### Crystals with the zinc-blende structure: density, band gap and volume per atom

The table below lists the density, band gap and volume per atom of 9 crystals with the zinc-blende structure, calculated with HSE06 in the unnamed code. The mean atomic mass column needs no calculation of the crystal. The formula fixes it.

| crystal | density (g/cm³) | mean atomic mass (u) | band gap (eV) | volume per atom (Å³) |
|---|---|---|---|---|
| HgS | 7.445 | 116.33 | 0.4 | 25.945 |
| InN | 6.923 | 64.41 | 0.5 | 15.450 |
| GaN | 6.112 | 41.87 | 3.0 | 11.374 |
| ZnTe | 5.522 | 96.49 | 2.2 | 29.014 |
| CdSe | 5.481 | 95.69 | 1.5 | 28.991 |
| ZnSe | 5.175 | 72.18 | 2.3 | 23.159 |
| GaP | 4.098 | 50.35 | 2.3 | 20.401 |
| ZnS | 4.053 | 48.72 | 3.3 | 19.959 |
| AlN | 3.273 | 20.49 | 4.6 | 10.398 |

HgS has the highest density, 7.445 g/cm³, and AlN the lowest, 3.273 g/cm³. Crystals with a higher density mostly have a smaller band gap. Not every pair follows this. For GaN and CdSe the density is 6.112 g/cm³ and 5.481 g/cm³, and the band gap is 3.0 eV and 1.5 eV, so GaN has the higher density but the larger band gap. A series in which one element moves down its group shows the density increasing at every step: ZnS 4.053 g/cm³, ZnSe 5.175 g/cm³, ZnTe 5.522 g/cm³.